Using PET-MAD-S 1.6 in UPET 0.3.1, I worked out the minimum optical phonon frequency and elastic constant C11 for 8 crystals of space group I-4m2, and these calculated values make up the table below.

| crystal | min. optical phonon at Γ (cm⁻¹) | C11 (GPa) |
|---|---|---|
| ZrHfTi2N4 | 155 | 525.02 |
| NbInSi2O8 | 129 | 392.11 |
| VInSi2O8 | 126 | 377.36 |
| AlGa2As2P | 86 | 134.51 |
| Ga2CuSbS2 | 66 | 116.77 |
| AlIn2Sb2P | 50 | 87.95 |
| GaIn2Sb3 | 46 | 79.66 |
| Ga2InBi2P | 31 | 73.92 |

Of the crystals in the table, ZrHfTi2N4 has the highest minimum optical phonon frequency (155 cm⁻¹) and Ga2InBi2P has the lowest minimum optical phonon frequency (31 cm⁻¹). Every crystal holds the same position in the ranking by elastic constant C11 as in the ranking by minimum optical phonon frequency. For the 4 crystals that contain gallium, the average minimum optical phonon frequency comes to 57 cm⁻¹, against 115 cm⁻¹ for the remaining crystals.